Crystals of two elements compared by minimum optical phonon frequency, maximum zone-centre phonon frequency without LO shift and volume per atom

For 9 crystals of two elements we calculated the minimum optical phonon frequency, maximum zone-centre phonon frequency without LO shift and volume per atom with PBE, running CP2K, and the results are summarised below.

```
crystal	structure	min. optical phonon at Γ (cm⁻¹)	max. phonon at Γ, no LO shift (cm⁻¹)	volume per atom (Å³)
InHg	WC type	33.5	97.9	27.396
SiGe3	P6_3mc	50.9	380.9	23.044
CuSn	P4/mmm	92.6	118.6	19.690
SrIr2	cubic Laves	-31.9	182.3	19.329
Li2Se	antifluorite	274.2	342.8	18.075
Al3Ag	Cu3Au type	90.0	268.8	16.941
TiPt3	Cu3Au type	101.3	170.7	15.408
Al2Ni	P-3m1	166.7	350.0	13.846
GeO2	Pa-3	168.7	651.3	9.213
```

On the whole, the minimum optical phonon frequency is lower where the volume per atom is larger. Compare SiGe3 and SrIr2: 23.044 Å³ against 19.329 Å³ for the volume per atom, but 50.9 cm⁻¹ against -31.9 cm⁻¹ for the minimum optical phonon frequency, so the minimum optical phonon frequency of SiGe3 is higher despite its larger volume per atom.

Likewise, Li2Se has a larger volume per atom than TiPt3 (18.075 Å³ and 15.408 Å³ respectively), although the minimum optical phonon frequency of Li2Se, 274.2 cm⁻¹, is higher than that of TiPt3, 101.3 cm⁻¹. The largest volume per atom belongs to InHg (27.396 Å³), the smallest volume per atom to GeO2 (9.213 Å³). The volume per atom hardly separates CuSn (19.690 Å³) from SrIr2 (19.329 Å³), yet their minimum optical phonon frequencies are 92.6 cm⁻¹ and -31.9 cm⁻¹. In the table of phonon frequencies, a negative value stands for an imaginary frequency, which means the structure is not stable in this form.